Calculated defect formation energy and maximum shift of a host atom of gallium interstitials

For 18 gallium interstitials, the defect formation energy and maximum shift of a host atom were calculated with r2SCAN, using the unnamed plane-wave code, and the results are collected in the following table.

| crystal | crystal structure | defect | defect formation energy (eV) | max. shift of a host atom (Å) |
|---|---|---|---|---|
| GaN | wurtzite | Ga interstitial, +0.75% biaxial strain in the (0001) plane, cell of 37 atoms | 10.36 | 0.22 |
| Al5Ga3AsP7 | R3m | Ga interstitial, cell of 49 atoms | 3.80 | 0.24 |
| GaInN2 | Cm | Ga interstitial, cell of 37 atoms | 6.02 | 0.24 |
| Al2Ga4P5N | C2 | Ga interstitial, cell of 37 atoms | 3.58 | 0.24 |
| Ga3Pt2 | P-3m1 | Ga interstitial, cell of 31 atoms | 2.91 | 0.32 |
| Ga3AsN2 | Cmc2_1 | Ga interstitial, cell of 37 atoms | 5.73 | 0.64 |
| Al2GaInN4 | Cm | Ga interstitial, cell of 33 atoms | 7.58 | 0.69 |
| Al5GaAs3P2N | Cm | Ga interstitial, cell of 37 atoms | 1.57 | 0.75 |
| Al5GaN6 | Cm | Ga interstitial, cell of 37 atoms | 10.29 | 0.81 |
| Ga2In2Te5S | Cm | Ga interstitial, cell of 31 atoms | 1.13 | 0.88 |
| Al4GaInN6 | Cm | Ga interstitial, cell of 25 atoms | 8.54 | 1.16 |
| Ga3InN4 | P6_3mc | Ga interstitial, cell of 49 atoms | 6.94 | 1.20 |
| Al3Ga2InN6 | Pm | Ga interstitial, cell of 25 atoms | 8.32 | 1.37 |
| Y3Al2GaIn2N8 | Cm | Ga interstitial, cell of 33 atoms | 5.24 | 1.44 |
| Ga5PN4 | R3m | Ga interstitial, cell of 31 atoms | 4.62 | 1.54 |
| Sc2GaInO6 | R3 | Ga interstitial, cell of 41 atoms | 6.05 | 1.59 |
| ScGaCu2O4 | P-3m1 | Ga interstitial, cell of 33 atoms | 2.64 | 1.70 |
| Sr2AlGa3Au4 | P-4m2 | Ga interstitial, cell of 31 atoms | 1.39 | 2.33 |

For the crystals listed here, the maximum shift of a host atom cannot be predicted from the defect formation energy in any clear way. All defects are taken as neutral. Their energies refer to atoms exchanged with the pure elements.